**A table of crystals that contain fluorine with their band gap, shear modulus and elastic constant C44**

We list below the band gap, shear modulus and elastic constant C44 of 9 crystals that contain fluorine. None of these numbers is measured: all come from PBE+D3 calculations run in SIESTA 5.4.2.

| crystal | structure | band gap (eV) | shear modulus (GPa) | C44 (GPa) |
|---|---|---|---|---|
| MgZnPF | P-6m2 | 0.324 | 32.57 | 26 |
| CsAgF2 | P4/mmm | 1.619 | 11.57 | 7 |
| CsNaF2 | P4/mmm | 3.988 | 15.02 | 11 |
| CsKF2 | P4/mmm | 5.054 | 12.61 | 8 |
| CsRbF2 | P4/mmm | 5.178 | 11.67 | 10 |
| Cs2GeF6 | Fm-3m | 5.911 | 5.24 | 5 |
| BaCaCl2F2 | R3m | 5.965 | 7.72 | 5 |
| RbCaF3 | cubic perovskite | 6.434 | 30.04 | 23 |
| RbMgF3 | cubic perovskite | 6.855 | 43.47 | 49 |

If we sort the crystals by elastic constant C44, their band gap follows no clear pattern. Splitting the table in two, we find a mean band gap of 6.156 eV for the 3 crystals that contain rubidium and of 3.810 eV for the rest. Along CsNaF2 3.988 eV, CsKF2 5.054 eV, CsRbF2 5.178 eV, where a single element moves down its group, the band gap increases steadily. Keep in mind that PBE+D3 tends to give band gaps below those found in measurements.